# Crystals that contain gold: Poisson's ratio, elastic constant C44, mean nearest-neighbour distance and transverse speed of sound

This memo reports Poisson's ratio, elastic constant C44, mean nearest-neighbour distance and transverse speed of sound for 11 crystals that contain gold. All values come from PET-OMAD-S calculations in UPET.

```
crystal	Poisson's ratio	C44 (GPa)	mean nearest-neighbour distance (Å)	transverse speed of sound (km/s)
RbAu3Se2 (P-3m1)	0.2844	11.09	2.64	0.88
Y5AuTe4 (I4/m)	0.3014	13.95	2.93	2.00
CuAuSn2 (P-3m1)	0.3505	36.45	2.67	1.66
Ag4Au (R-3m)	0.3568	34.44	2.86	1.77
Nb3Au (Pm-3n)	0.3597	37.30	2.66	2.20
CuAuSn2 (R3)	0.3635	30.65	2.64	1.59
Ta8Au (I4/mmm)	0.3807	68.67	2.83	1.69
Au2SnBi (P-6m2)	0.3908	18.81	2.83	1.26
MgAu3 (Cu3Au type)	0.3927	34.17	2.87	1.40
Au2Se (Pn-3m)	0.4500	11.90	2.38	0.88
InAu2 (I4/mmm)	0.4546	13.93	2.81	0.81
```

Crystals with a higher elastic constant C44 mostly have a higher transverse speed of sound as well. Compare CuAuSn2 (P-3m1) and Y5AuTe4. The elastic constant C44 of CuAuSn2 (P-3m1) is higher, 36.45 GPa against 13.95 GPa, yet its transverse speed of sound of 1.66 km/s is lower than the 2.00 km/s of Y5AuTe4. Nb3Au has the highest transverse speed of sound in the table, at 2.20 km/s, and InAu2 the lowest, at 0.81 km/s. With an elastic constant C44 of 13.95 GPa for Y5AuTe4 and 13.93 GPa for InAu2, the two match closely, yet their transverse speeds of sound differ clearly: 2.00 km/s against 0.81 km/s.